For 9 point defects in crystals that contain carbon, outward shift of the neighbours, gap between filled and empty levels and maximum shift of a host atom were calculated with VASP at the r2SCAN level, and the results are collected below.

```
crystal,crystal structure,defect,mean outward shift of neighbours (Å),gap between filled and empty levels (eV),max. shift of a host atom (Å)
SiC,P6_3mc,"Si-on-C antisite (site 2 of 2), cell of 32 atoms",0.213,0.86,0.3
SnGeSiC,P3m1,"Si vacancy (next to 1 C), cell of 31 atoms",0.239,0.00,0.2
Si5C3,P-43m,"Si-on-C antisite, cell of 32 atoms",0.305,0.00,0.3
Hf2Si3C5,P3m1,"Si vacancy (site 3 of 3), cell of 29 atoms",0.282,0.00,0.4
GeC7,P-43m,"C-on-Ge antisite, cell of 64 atoms",-0.229,2.71,0.2
K2CaC2O6,R-3m,"C vacancy, cell of 32 atoms",-0.035,1.03,0.6
Si5SnC6,C2,"C-on-Si antisite (site 1 of 3), cell of 36 atoms",-0.195,1.72,0.2
Y3InC,Pm-3m,"In vacancy, cell of 34 atoms",0.070,0.00,0.1
Si7SnC8,Cm,"C vacancy (site 5 of 8), cell of 31 atoms",0.080,0.23,0.1
```

Crystals with a larger gap between filled and empty levels mostly have a smaller outward shift of the neighbours, though not in every case. For the Si-on-C antisite in SiC and the In vacancy in Y3InC, things go the other way: the Si-on-C antisite in SiC leads in gap between filled and empty levels with 0.86 eV against 0.00 eV, but its outward shift of the neighbours is larger, at 0.213 Å compared with 0.070 Å.